We ran vdW-DF2 in SIESTA on 19 crystals that contain oxygen. What came out is the band gaps you see in the table. Structures first, then these numbers. The structures were relaxed with PBEsol. The mean atomic mass isn't a calculated result. It follows straight from the formula.

```
crystal,band gap (eV),mean atomic mass (u)
SnO2 (P6_222),1.76,50
SrCaScTcO6 (F-43m),0.00,37
ZnSiO3 (R-3),4.14,28
YCuO2 (R-3m),2.97,46
VAlO3 (R-3),0.00,25
CuScO2 (R-3m),2.46,35
TiNi4SiO8 (F-43m),1.07,31
In2O3 (C2/m),0.88,56
KYO2 (R-3m),4.05,40
LiTaO3 (R3c),3.72,47
SrCaTi2O6 (I-42m),2.27,32
HfNbO4 (Pmn2_1),0.00,56
Pb2O3 (Cmcm),0.95,92
Hf2TiO6 (P-3m1),1.91,56
Si2SnO6 (C222),3.21,30
BaSc2ZrO6 (R32),3.06,41
MgZn4CdO6 (Cm),1.10,41
Ti3AlO6 (R3),0.00,27
SrZr2PbO6 (I-42m),3.51,57
```

What about the mean atomic mass and the band gap? In this table I don't see a clear link between them.